All of the numbers in the following table come from calculations with HSE06, run in VASP. They give the ionisation energy, band gap and electron affinity of 13 films that contain aluminium. The structures used here were not relaxed with the same method but had been relaxed beforehand with PBEsol.

| crystal | crystal structure | film | ionisation energy (eV) | band gap (eV) | electron affinity (eV) |
|---|---|---|---|---|---|
| AlPO4(001) | P2_1 | 4.5 Å | 9.63 | 7.401 | 2.23 |
| Al3SbAs2(100) | Imm2 | 6.2 Å | 5.64 | 0.706 | 4.94 |
| AlP(110) | zinc blende | 9.7 Å | 6.22 | 1.666 | 4.56 |
| Al2BiAs(11-20) | R3m | 4.2 Å | 5.45 | 2.136 | 3.32 |
| Al2GaSb3(010) | Imm2 | 19.6 Å | 5.11 | 1.225 | 3.89 |
| Al2AsP(11-20) | R3m | 3.9 Å | 6.31 | 2.819 | 3.50 |
| AlGaInP3(11-20) | P3m1 | 7.9 Å | 5.91 | 2.024 | 3.88 |
| ScAlN2(010) | Pmmn | 8.7 Å | 4.60 | 2.338 | 2.26 |
| Al3InBi3As(010) | Cm | 4.4 Å | 5.12 | 1.799 | 3.32 |
| ScAl3O6(0001) | – | 9 Å, Sc at the surface | 3.88 | 2.707 | 1.17 |
| AlN(001) | rock salt | 12.2 Å | 5.56 | 4.324 | 1.24 |
| AlGa4P5(11-20) | R3m | 7.7 Å | 5.88 | 1.922 | 3.96 |
| AlAgSeS(010) | Cc | 4.1 Å | 6.78 | 3.551 | 3.23 |

If we sort the table by band gap, AlPO4(001) comes out on top with 7.401 eV, and Al3SbAs2(100) sits at the bottom with 0.706 eV. The electron affinity and the band gap generally move in opposite directions here: where the electron affinity is larger, the band gap is usually smaller. An exception can be found in AlPO4(001) and ScAl3O6(0001). With 2.23 eV, AlPO4(001) has a larger electron affinity than ScAl3O6(0001) with 1.17 eV, yet its band gap (7.401 eV) is larger than the band gap of ScAl3O6(0001) (2.707 eV). AlPO4(001) and ScAlN2(010) are close in electron affinity, at 2.23 eV and 2.26 eV, but they differ clearly in band gap, which is 7.401 eV for AlPO4(001) and 2.338 eV for ScAlN2(010).